### Table of computed elastic constant C33 and maximum zone-centre phonon frequency without LO shift for crystals of space group P-6m2 that contain arsenic

This table gives calculated values of the elastic constant C33 and maximum zone-centre phonon frequency without LO shift for 17 crystals of space group P-6m2 that contain arsenic. The calculations used PET-OMat-S and were carried out in UPET 0.3.1.

| crystal | C33 (GPa) | max. phonon at Γ, no LO shift (cm⁻¹) |
|---|---|---|
| K6AsP | 29.4 | 146.79 |
| Ba2ScAsC | 77.9 | 267.29 |
| Sr2AgPtAs2 | 70.4 | 192.24 |
| KTiAsCl2 | 60.0 | 252.09 |
| La4TiAs4C | 81.7 | 415.65 |
| Co2AsP | 268.1 | 320.74 |
| Ni2AsP | 231.5 | 300.81 |
| Sr2AgAuAs2 | 62.3 | 169.63 |
| CaLiAs | 91.6 | 438.25 |
| Rb6AsP | 24.5 | 129.20 |
| Cs6AsP | 22.8 | 113.60 |
| Lu2AlAs3 | 162.1 | 280.57 |
| KMoAsCl2 | 72.6 | 275.35 |
| Mn2AlAs3 | 93.2 | 275.67 |
| Rb4CuAsBr3 | 61.9 | 396.41 |
| KHfAsCl2 | 58.9 | 268.87 |
| BaLa3As3S | 85.0 | 226.75 |

A higher elastic constant C33 is, for the most part, accompanied by a higher maximum zone-centre phonon frequency without LO shift. A counterexample is provided by BaLa3As3S and Rb4CuAsBr3. With an elastic constant C33 of 85.0 GPa, BaLa3As3S exceeds the 61.9 GPa of Rb4CuAsBr3 in this respect, yet its maximum zone-centre phonon frequency without LO shift is lower: 226.75 cm⁻¹, as opposed to 396.41 cm⁻¹ for Rb4CuAsBr3. The highest maximum zone-centre phonon frequency without LO shift in the table belongs to CaLiAs, with 438.25 cm⁻¹. The lowest maximum zone-centre phonon frequency without LO shift is that of Cs6AsP, with 113.60 cm⁻¹. Although the elastic constant C33 of Sr2AgAuAs2 (62.3 GPa) is close to that of Rb4CuAsBr3 (61.9 GPa), the two crystals differ markedly in maximum zone-centre phonon frequency without LO shift: 169.63 cm⁻¹ against 396.41 cm⁻¹. On average, the maximum zone-centre phonon frequency without LO shift is 202.23 cm⁻¹ for the 5 crystals that contain phosphorus and 288.23 cm⁻¹ for the others.